The following table contains calculated values of minimum optical phonon frequency, maximum zone-centre phonon frequency without LO shift, density and volume per atom for 13 crystals that contain niobium. The calculations were carried out in MACE with MACE-MPA-0.

| crystal | structure | min. optical phonon at Γ (cm⁻¹) | max. phonon at Γ, no LO shift (cm⁻¹) | density (g/cm³) | volume per atom (Å³) |
|---|---|---|---|---|---|
| SrNbSeO2 | P4/mmm | -120.24 | 367 | 5.5 | 17.7 |
| ScNbGa2 | Pmmm | 79.75 | 214 | 6.6 | 17.3 |
| Ba3Nb2PbO9 | P-3m1 | -103.30 | 752 | 6.3 | 16.7 |
| Zr2TiNbSi4 | Pm | 126.05 | 388 | 5.5 | 16.4 |
| TaNbP2 | Imm2 | 122.38 | 309 | 9.0 | 15.5 |
| CsCa2Nb3O10 | P4/mmm | -106.23 | 879 | 4.4 | 15.3 |
| NbAlRu2 | Heusler | 204.00 | 317 | 9.0 | 14.9 |
| Ca2HfNbO6 | P4/mmm | -155.41 | 737 | 5.5 | 13.5 |
| K2TaNbO6 | Fm-3m | -137.95 | 863 | 5.6 | 13.2 |
| RbLiNb2O6 | R32 | -241.18 | 854 | 4.8 | 12.9 |
| Na2NbSbO6 | P4/mmm | -108.78 | 827 | 4.7 | 12.6 |
| TiNbO4 | P-4m2 | -118.35 | 543 | 5.3 | 10.8 |
| ZrNbSi2O8 | P-4m2 | -180.09 | 767 | 5.0 | 10.1 |

In general, the density tends to be lower where the maximum zone-centre phonon frequency without LO shift is higher. This is a tendency, not a strict rule. The trend does not hold everywhere. Compared with TiNbO4, K2TaNbO6 has a higher maximum zone-centre phonon frequency without LO shift (863 cm⁻¹ against 543 cm⁻¹), but its density is higher (5.6 g/cm³ against 5.3 g/cm³). The table can be split into the 9 crystals that contain oxygen and the rest. The mean density is 5.2 g/cm³ for the first group and 7.5 g/cm³ for the second.

Imaginary phonon frequencies are reported in the table as negative values. It follows from such a value that the structure is unstable in its present form.